Distance to the site's neighbours and change in volume per atom across point defects in crystals that contain oxygen

I ran PBEsol calculations in VASP 6.6.1 for 12 point defects in crystals that contain oxygen. The table gives their distance to the site's neighbours and change in volume per atom.

```
crystal     crystal structure                      defect  mean distance to neighbours (Å)  change in volume (%)
MgZn2In2O6                R3m                     16.7% N                           2.0663                  −1.1
MgZnO2                   P3m1                    11.1% Fe                           1.9529                   0.3
Si3Bi2O9               P6_3/m  Hf-doped, cell of 28 atoms                           2.0471                   0.0
CsOs2O6                 Fd-3m  Ba-doped, cell of 36 atoms                           2.9452                  −1.3
Zn4SiSnO8                 I-4  In-doped, cell of 28 atoms                           2.1269                   1.5
CoCuO4                   Cmmm  Zn-doped, cell of 24 atoms                           1.9696                   2.0
MgZn3O4                  Amm2  La-doped, cell of 32 atoms                           2.2652                   4.2
MgO                 rock salt  Lu-doped, cell of 54 atoms                           2.1812                   3.6
PtRu3O8                  Cmmm                     6.25% N                           1.9067                   0.1
SrO                 rock salt  Cd-doped, cell of 32 atoms                           2.5215                  −1.5
FeCO3                    R-3c                       25% B                           1.3759                  −0.5
HfWO4                    Cmmm  In-doped, cell of 24 atoms                           2.1805                   1.7
```

Ba-doped CsOs2O6 comes out with the largest distance to the site's neighbours, 2.9452 Å. At the other end is FeCO3 with 25% B, with 1.3759 Å. Knowing the change in volume per atom of a crystal here tells you little about its distance to the site's neighbours.